# Comparing crystals that contain oxygen by minimum direct gap and mean nearest-neighbour distance

In this example, VASP and mBEEF were used to calculate the minimum direct gap and mean nearest-neighbour distance for 18 crystals that contain oxygen, and the results are collected in the table below. The mean atomic mass in the table is not a calculated result. It follows directly from the chemical formula.

| crystal | structure | minimum direct gap (eV) | mean atomic mass (u) | mean nearest-neighbour distance (Å) |
|---|---|---|---|---|
| Lu2MgHfO6 | R3 | 5.54 | 65 | 2.0731 |
| LaSO | Cmce | 2.56 | 62 | 2.2759 |
| Rb2O | antifluorite | 2.46 | 62 | 2.9673 |
| YAgO2 | R-3m | 3.61 | 57 | 2.1144 |
| LaYIn2O6 | P4/mmm | 1.99 | 55 | 2.2231 |
| Sr2NiPtO6 | P-3m1 | 1.35 | 53 | 2.0606 |
| LaVO4 | I4_1/amd | 3.50 | 42 | 1.8391 |
| LaYSc2O6 | P4/mmm | 3.13 | 41 | 2.1758 |
| Sr2TiO4 | I4/mmm | 2.66 | 41 | 2.1180 |
| MgHfAl2O6 | R3 | 6.13 | 35 | 1.8986 |
| SnSiO4 | I-4 | 3.99 | 35 | 1.6720 |
| GeO2 | P3_121 | 4.29 | 35 | 1.7371 |
| TiGeO4 | I-4m2 | 3.13 | 31 | 1.8934 |
| TiSiO4 | I-4m2 | 2.85 | 23 | 1.7911 |
| Al4CN2O | I-42m | 3.21 | 20 | 1.9007 |
| Al2CO | P-4m2 | 1.96 | 20 | 1.9192 |
| SiO2 | P4_12_12 | 6.28 | 20 | 1.6047 |
| BeO | P4_2/mnm | 8.47 | 13 | 1.6154 |

One trend stands out: when the mean nearest-neighbour distance is larger, the mean atomic mass is in most cases higher too. Looking closely, Al4CN2O and SnSiO4 do not fit the pattern. The mean nearest-neighbour distance is 1.9007 Å for Al4CN2O and 1.6720 Å for SnSiO4, while the mean atomic mass is 20 u for Al4CN2O and 35 u for SnSiO4, so the mean atomic mass of Al4CN2O is lower. Among these crystals, Rb2O has the largest mean nearest-neighbour distance (2.9673 Å). The smallest value, 1.6047 Å, is found for SiO2.